For 9 crystals of space group P-3m1, we calculated the minimum direct gaps with SCAN, using VASP. The results are given below. Prior to these calculations, the structures were relaxed with PBE+D3(BJ). The mean atomic mass is not a calculated result but follows directly from the chemical formula.

| crystal | mean atomic mass (u) | minimum direct gap (eV) |
|---|---|---|
| WMoS4 | 68.0 | 1.6 |
| HfSeS | 96.5 | 1.2 |
| HfSn3Se8 | 97.2 | 0.4 |
| HfSnSe2S2 | 86.5 | 1.4 |
| WTeSe | 130.1 | 1.5 |
| MoSeS | 69.0 | 1.7 |
| ZrSeS | 67.4 | 0.9 |
| WSeS | 98.3 | 1.8 |
| SnSeS | 76.6 | 1.2 |

Across these crystals, the minimum direct gap does not follow the mean atomic mass in any clear way.